## Distance to the site's neighbours and change in volume per atom of chlorine-doped crystals

The distance to the site's neighbours and change in volume per atom of 20 chlorine-doped crystals are listed in the table below. All values were calculated at the PET-MAD-S 1.6 level with UPET.

```
crystal        crystal structure                                                                defect  mean distance to neighbours (Å)  change in volume (%)
NbMoB4                      Pmmm                                            Cl-doped, cell of 24 atoms                           2.2523                  7.19
TiIr2RuO8                   Pmmm                                            Cl-doped, cell of 24 atoms                           2.2185                  4.65
W2C                        P-31m                                            Cl-doped, cell of 27 atoms                           2.3877                  4.16
SiC                       P6_3mc                                            Cl-doped, cell of 32 atoms                           2.3491                  3.90
NbW2CN2                    P-6m2                                            Cl-doped, cell of 24 atoms                           2.3744                  3.64
HfNbCN                       R3m                                            Cl-doped, cell of 28 atoms                           2.5501                  3.61
Zr2HfTiN4                   P2/m                                            Cl-doped, cell of 32 atoms                           2.4800                  3.06
ZnCd2Hg3Te3S3                 Cm                                            Cl-doped, cell of 36 atoms                           2.3109                  2.00
Zr2SnC                  P6_3/mmc                                            Cl-doped, cell of 32 atoms                           2.5057                  1.63
Ni3P                         I-4                                            Cl-doped, cell of 32 atoms                           2.3990                  1.44
Na4CaCS                    P-6m2                                            Cl-doped, cell of 28 atoms                           3.0441                  1.41
Cu3AsS4                   Pmn2_1                                            Cl-doped, cell of 32 atoms                           2.5133                  1.39
Ir3S8                        R-3                                            Cl-doped, cell of 33 atoms                           2.5324                  0.99
Zn3CdTe2Se2                   Pm                                            Cl-doped, cell of 32 atoms                           2.7275                  0.89
ZnCd3S4                    P-43m                                            Cl-doped, cell of 32 atoms                           2.7142                  0.80
Zn3Hg3Se2S4                 P3m1                                            Cl-doped, cell of 36 atoms                           2.8850                  0.58
PdS                    NiAs type    Cl-doped, +2% biaxial strain in the (0001) plane, cell of 36 atoms                           2.6955                  0.40
Ga13Ge2                     R-3m                                            Cl-doped, cell of 30 atoms                           2.3854                  0.33
ZnSe                        Imm2  Cl-doped, −0.75% biaxial strain in the (110) plane, cell of 32 atoms                           2.5747                  0.18
ZnCdTe2                     P3m1                                            Cl-doped, cell of 36 atoms                           2.8551                 -0.45
```

In most cases, the change in volume per atom is smaller where the distance to the site's neighbours is larger. This tendency does not hold for Cl-doped HfNbCN and Cl-doped Ga13Ge2. Although Cl-doped HfNbCN has the larger distance to the site's neighbours of the two (2.5501 Å against 2.3854 Å), its change in volume per atom, 3.61 %, is larger than that of Cl-doped Ga13Ge2, 0.33 %. Averaged over the 3 crystals that contain selenium, the distance to the site's neighbours is 2.7291 Å. For the rest of the table, the average is 2.5040 Å. The largest distance to the site's neighbours in the table is found for Cl-doped Na4CaCS (3.0441 Å), and the smallest for Cl-doped TiIr2RuO8 (2.2185 Å).